Exercise: density of states near the Fermi level and formation energy for a set of crystals of space group Pmc2_1 that contain germanium

The density of states near the Fermi level and formation energy of 6 crystals of space group Pmc2_1 that contain germanium appear in the table that follows. They come from calculations with PBEsol, carried out in CP2K. The mean atomic mass listed here is fixed by the formula and is not part of the computed data.

```
crystal	mean atomic mass (u)	DOS within 0.2 eV of the Fermi level (states/eV per atom)	formation energy (eV/atom)
Pt2SiGe	122.72	0.232	-0.5805
NiPtSiGe	88.62	0.258	-0.5112
NiPdSiGe	66.46	0.262	-0.4646
Ni2SiGe	54.53	0.278	-0.4167
NiIrSiGe	87.91	0.321	-0.4726
ScVSiGe	49.15	0.394	-0.5006
```

As a general tendency, where the mean atomic mass is higher, the density of states near the Fermi level is lower. Compare NiIrSiGe with NiPdSiGe. The mean atomic mass of NiIrSiGe is higher (87.91 u against 66.46 u), while its density of states near the Fermi level is higher (0.321 states/eV per atom against 0.262 states/eV per atom). The highest density of states near the Fermi level in the table belongs to ScVSiGe, at 0.394 states/eV per atom, and the lowest to Pt2SiGe, at 0.232 states/eV per atom.

Whether all of these crystals can actually be made is not something these calculations reveal, and some have so far existed only on paper.